## Computed basal-plane product of resistivity and mean free path and volume per atom, crystals of space group R32

For 9 crystals of space group R32, the table shows basal-plane product of resistivity and mean free path and volume per atom. These are results of PBE calculations run in VASP.

\begin{tabular}{lrr}
\hline
crystal & basal-plane product of resistivity and mean free path (×10⁻¹⁶ Ω m²) & volume per atom (Å³) \\
\hline
VW2N3 & 7.3 & 9.82 \\
VMo2N3 & 7.8 & 9.69 \\
VCr2N3 & 8.8 & 8.25 \\
ZrBe5 & 16.3 & 11.69 \\
Ni3Se2 & 19.2 & 15.32 \\
Ni3S2 & 19.7 & 13.51 \\
V3S2 & 20.4 & 14.37 \\
W2MoC3 & 22.9 & 10.51 \\
Ti3S2 & 41.4 & 16.56 \\
\hline
\end{tabular}

At the top of the range in basal-plane product of resistivity and mean free path stands Ti3S2, with 41.4 ×10⁻¹⁶ Ω m². At the bottom stands VW2N3, with 7.3 ×10⁻¹⁶ Ω m². On the whole, the volume per atom is larger where the basal-plane product of resistivity and mean free path is larger. W2MoC3 and Ni3Se2 are an exception. The basal-plane product of resistivity and mean free path of W2MoC3, 22.9 ×10⁻¹⁶ Ω m², exceeds that of Ni3Se2, 19.2 ×10⁻¹⁶ Ω m², yet the volume per atom of W2MoC3 is smaller: 10.51 Å³ against 15.32 Å³. VCr2N3 and VW2N3 give one more counter-example. With the larger basal-plane product of resistivity and mean free path of the two, 8.8 ×10⁻¹⁶ Ω m² against 7.3 ×10⁻¹⁶ Ω m², VCr2N3 still has the smaller volume per atom: 8.25 Å³ against 9.82 Å³.